### Calculated mean nearest-neighbour distance and elastic constant C12 of crystals of space group Im-3m

The table below lists the mean nearest-neighbour distance and elastic constant C12 of 7 crystals of space group Im-3m, all calculated with MEAM in LAMMPS.

```
crystal   mean nearest-neighbour distance (Å)  C12 (GPa)
Mn3Fe5                                   2.49     129.25
Fe4Co3Ni                                 2.47     198.34
Li7Mg                                    3.00       7.59
LiMg7                                    3.08      29.01
Mn3Ni5                                   2.46     184.40
Li3Mg5                                   3.02      15.02
Mn3Co5                                   2.45     181.64
```

Looking down the elastic constant C12 column, the largest value belongs to Fe4Co3Ni (198.34 GPa) and the smallest to Li7Mg (7.59 GPa). Crystals with a larger mean nearest-neighbour distance mostly have a lower elastic constant C12. A case that runs against it is Fe4Co3Ni, whose mean nearest-neighbour distance of 2.47 Å exceeds the 2.45 Å of Mn3Co5, while its elastic constant C12 of 198.34 GPa is higher than the value for Mn3Co5, 181.64 GPa. Likewise, LiMg7 and Li7Mg do not follow the tendency. For LiMg7 we find a mean nearest-neighbour distance of 3.08 Å and an elastic constant C12 of 29.01 GPa, for Li7Mg a mean nearest-neighbour distance of 3.00 Å and an elastic constant C12 of 7.59 GPa. So LiMg7 has the larger mean nearest-neighbour distance, while its elastic constant C12 is higher. A mean elastic constant C12 of 17.21 GPa is found for the 3 crystals that contain magnesium, and one of 173.41 GPa for the rest.